# A table of elastic constant C11, linear thermal expansion coefficient at 300 K and mean nearest-neighbour distance for crystals of space group I4_1md

The table below lists 12 crystals of space group I4_1md with their elastic constant C11, linear thermal expansion coefficient at 300 K and mean nearest-neighbour distance, all of them calculated with PBEsol in VASP 6.6.1.

```
crystal,C11 (GPa),linear thermal expansion at 300 K (×10⁻⁶/K),mean nearest-neighbour distance (Å)
LaAlGe,115,11.7,2.73
YAlGe,127,12.4,2.64
LaAlSi,128,9.1,2.70
NbAs,294,6.2,2.60
TaAs,305,6.0,2.60
MoAs,324,6.3,2.54
WAs,333,6.2,2.55
NbP,345,5.2,2.52
MoP,406,5.4,2.44
WP,430,5.3,2.45
NbN,723,4.2,2.21
TaN,778,4.2,2.21
```

Take NbN 4.2 ×10⁻⁶/K, NbP 5.2 ×10⁻⁶/K, NbAs 6.2 ×10⁻⁶/K: only one element changes, down its group, and the linear thermal expansion coefficient at 300 K climbs steadily along the way. On the whole, the higher the elastic constant C11, the smaller the linear thermal expansion coefficient at 300 K, as a rule rather than without fail. An exception is MoAs: its elastic constant C11 is higher than that of NbAs (324 GPa against 294 GPa), yet its linear thermal expansion coefficient at 300 K is larger (6.3 ×10⁻⁶/K against 6.2 ×10⁻⁶/K).